## Formation energy and volume per atom in crystals with the antifluorite structure

Here we collect the formation energy and volume per atom of 8 crystals with the antifluorite structure. The values come from calculations with PET-OMAD-S, run in UPET.

| crystal | formation energy (eV/atom) | volume per atom (Å³) |
|---|---|---|
| In2Cd | 0.0534 | 26.545 |
| Cu2Te | 0.1601 | 18.676 |
| Ge2Sn | 0.3533 | 24.954 |
| Ga2Pt | -0.5679 | 17.284 |
| Ga2Pd | -0.4551 | 17.116 |
| In2Au | -0.2415 | 23.301 |
| Si2Sn | 0.7065 | 22.437 |
| Pd2Si | -0.6975 | 15.035 |

In this table, the volume per atom of In2Cd is the largest, at 26.545 Å³. That of Pd2Si is the smallest, at 15.035 Å³. The formation energy and the volume per atom tend to rise together. A higher formation energy usually goes with a larger volume per atom. Si2Sn and In2Cd go against this trend. Si2Sn has the higher formation energy of the two, 0.7065 eV/atom against 0.0534 eV/atom. Yet its volume per atom is smaller: 22.437 Å³ against 26.545 Å³.